### Table of surface energy and work function for films with (11-20) faces that contain platinum

The table below collects the surface energy and work function for 7 films with (11-20) faces that contain platinum. Every value comes from an r2SCAN calculation carried out in GPAW.

| crystal | crystal structure | film | surface energy (J/m²) | work function (eV) |
|---|---|---|---|---|
| BaPt(11-20) | NiAs type | 7.5 Å | 0.763 | 2.58 |
| Al4CuPt(11-20) | R-3m | 6.2 Å | 1.461 | 4.54 |
| Al3CuPt(11-20) | P3m1 | 6.3 Å | 1.344 | 4.67 |
| Al3NiPt(11-20) | P3m1 | 4.1 Å | 1.690 | 4.73 |
| AuPt(11-20) | WC type | 5.6 Å | 1.511 | 5.25 |
| PtRu(11-20) | WC type | 8.2 Å | 2.413 | 4.96 |
| Ni2PtSi4(11-20) | R-3m | 9.2 Å | 1.626 | 4.95 |

The work functions and surface energies in the table broadly rise together, so that a crystal with a larger work function usually also has a higher surface energy. An example that runs the other way is AuPt(11-20), whose work function of 5.25 eV is larger than the 4.73 eV of Al3NiPt(11-20), while its surface energy, 1.511 J/m², is lower than the 1.690 J/m² found for Al3NiPt(11-20). The work function is largest for AuPt(11-20), with 5.25 eV, and smallest for BaPt(11-20), with 2.58 eV. PtRu(11-20) and Ni2PtSi4(11-20) have nearly the same work function, 4.96 eV and 4.95 eV, but clearly different surface energies, 2.413 J/m² and 1.626 J/m².